Calculated density of states near the Fermi level, mean nearest-neighbour distance, density and formation energy of crystals that contain silicon

The table below lists 11 crystals that contain silicon with their density of states near the Fermi level, mean nearest-neighbour distance, density and formation energy, all calculated with PBEsol in VASP 6.6.1.

| crystal | structure | DOS within 0.2 eV of the Fermi level (states/eV per atom) | mean nearest-neighbour distance (Å) | density (g/cm³) | formation energy (eV/atom) |
|---|---|---|---|---|---|
| Pt3IrSi3Ge | Pm | 0.244 | 2.415 | 13.0 | -0.69 |
| CoNi2PtSi4 | Pm | 0.276 | 2.288 | 8.0 | -0.65 |
| Ti3CoSi4 | Pm | 0.581 | 2.432 | 4.8 | -0.65 |
| ZrTaSi2Ge2 | C2 | 0.255 | 2.626 | 8.2 | -0.52 |
| Co2Pd2PtSi5 | P4mm | 0.502 | 2.488 | 8.8 | -0.39 |
| Fe3Si | Pm-3n | 0.812 | 2.287 | 7.4 | -0.32 |
| NbW2Si5Sn | Cm | 0.286 | 2.626 | 9.0 | -0.32 |
| Co2Pd2Si5Ge | P4mm | 0.527 | 2.502 | 7.0 | -0.27 |
| TiTa2VSi4 | P2/m | 0.680 | 2.478 | 7.5 | -0.18 |
| Sr2Mn2SiGe | Pmm2 | 0.776 | 2.742 | 4.5 | -0.07 |
| CdAuSi | Fmmm | 0.378 | 2.675 | 10.2 | 0.13 |

The density and the density of states near the Fermi level tend to move in opposite directions in this table. The trend breaks for CdAuSi and ZrTaSi2Ge2. Although CdAuSi has the higher density of the two (10.2 g/cm³ and 8.2 g/cm³), its density of states near the Fermi level is higher, at 0.378 states/eV per atom against 0.255 states/eV per atom.